# Calculated mean nearest-neighbour distance and energy above the bulk for sheets that contain sulfur

The table lists the mean nearest-neighbour distance and energy above the bulk of 12 sheets that contain sulfur. I calculated all values with LDA in VASP.

```
crystal           form  mean nearest-neighbour distance (Å)  energy above the bulk (J/m²)
GaS       single layer                                 2.31                         0.140
HfSnSeS3  single layer                                 2.54                         0.181
SnSeS     single layer                                 2.60                         0.194
GeSeS         3 layers                                 2.46                         0.199
WS2           4 layers                                 2.39                         0.206
MoS2      single layer                                 2.38                         0.209
BiSbS3    single layer                                 2.69                         0.220
HfSeS         5 layers                                 2.55                         0.225
WSeS          3 layers                                 2.43                         0.248
TaS2          4 layers                                 2.45                         0.315
PtS2          3 layers                                 2.37                         0.328
PtSeS         3 layers                                 2.43                         0.449
```

There is no clear trend linking the energy above the bulk to the mean nearest-neighbour distance in these results.